This table brings together 8 crystals of space group I-4 that contain sulfur and reports their formation energy and lattice parameter a, which we compute with PET-OMat-S in UPET.

| crystal | formation energy (eV/atom) | a (Å) |
|---|---|---|
| InCu2BS4 | −0.40 | 5.2573 |
| AlGaAu2S4 | −0.48 | 5.6765 |
| AlGaAg2S4 | −0.64 | 5.7689 |
| In2CuAgS4 | −0.47 | 5.7265 |
| AlGaCu2S4 | −0.70 | 5.3533 |
| LiCdPS4 | −0.64 | 6.0685 |
| ZnGa2S4 | −0.74 | 5.3798 |
| Cu2ZnSnS4 | −0.47 | 5.4657 |

Of all entries, LiCdPS4 shows the largest lattice parameter a (6.0685 Å), while InCu2BS4 shows the smallest (5.2573 Å). Knowing the formation energy of a crystal here tells little about its lattice parameter a.

The lattice parameter a shows no steady trend as one element descends its group: AlGaCu2S4 5.3533 Å, AlGaAg2S4 5.7689 Å, AlGaAu2S4 5.6765 Å. The 4 crystals that contain copper have a mean lattice parameter a of 5.4507 Å, the others one of 5.7234 Å.